Nitrogen vacancies: maximum gap near the Fermi level and maximum shift of a host atom

Below are 15 nitrogen vacancies, each with its maximum gap near the Fermi level and maximum shift of a host atom as calculated with PBEsol in VASP 6.6.1.

| crystal | crystal structure | defect | max. gap near the Fermi level (eV) | max. shift of a host atom (Å) |
|---|---|---|---|---|
| ScAl5N6 | Cm | N vacancy (site 2 of 6), cell of 35 atoms | 1.1 | 0.13 |
| Y2ScAlN4 | P2/m | N vacancy (next to 1 Al, 2 Sc and 3 Y), cell of 31 atoms | 0.6 | 0.15 |
| YSc3InN5 | Cm | N vacancy (next to 2 In and 4 Sc), cell of 29 atoms | 0.4 | 0.16 |
| Sc4InN5 | R-3m | N vacancy (site 2 of 3), cell of 29 atoms | 0.6 | 0.10 |
| GaAl3N4 | Pm-3m | N vacancy (next to 4 Al and 2 Ga), cell of 31 atoms | 1.7 | 0.15 |
| Si5Ge7N16 | P1 | N vacancy (site 10 of 16), cell of 27 atoms | 1.3 | 0.24 |
| Si3Ge3N8 | P-6 | N vacancy (next to 3 Si), cell of 27 atoms | 2.1 | 0.09 |
| Sc2GaN3 | P-3m1 | N vacancy (next to 6 Sc), −0.5% biaxial strain in the (0001) plane, cell of 23 atoms | 0.3 | 0.05 |
| Ga3InN4 | P3m1 | N vacancy (site 3 of 4), cell of 31 atoms | 0.7 | 0.14 |
| Si3N4 | I-43d | N vacancy, cell of 27 atoms | 1.8 | 0.08 |
| Al2B3N5 | Cm | N vacancy (site 1 of 5), cell of 29 atoms | 1.8 | 0.36 |
| AlGa5N6 | P3m1 | N vacancy (site 4 of 6), cell of 47 atoms | 1.9 | 0.10 |
| GaIn5N6 | P3m1 | N vacancy (site 6 of 6), cell of 35 atoms | 0.2 | 0.15 |
| AlGa5PN5 | R3 | N vacancy (site 1 of 3), cell of 23 atoms | 1.6 | 0.35 |
| ScAlInN3 | P3m1 | N vacancy (next to 3 Al and 3 Sc), cell of 23 atoms | 0.7 | 0.08 |

The maximum shift of a host atom ranges from 0.05 Å for the N vacancy in Sc2GaN3 up to 0.36 Å for the N vacancy in Al2B3N5. Knowing the maximum gap near the Fermi level of a crystal in this table tells us little about its maximum shift of a host atom.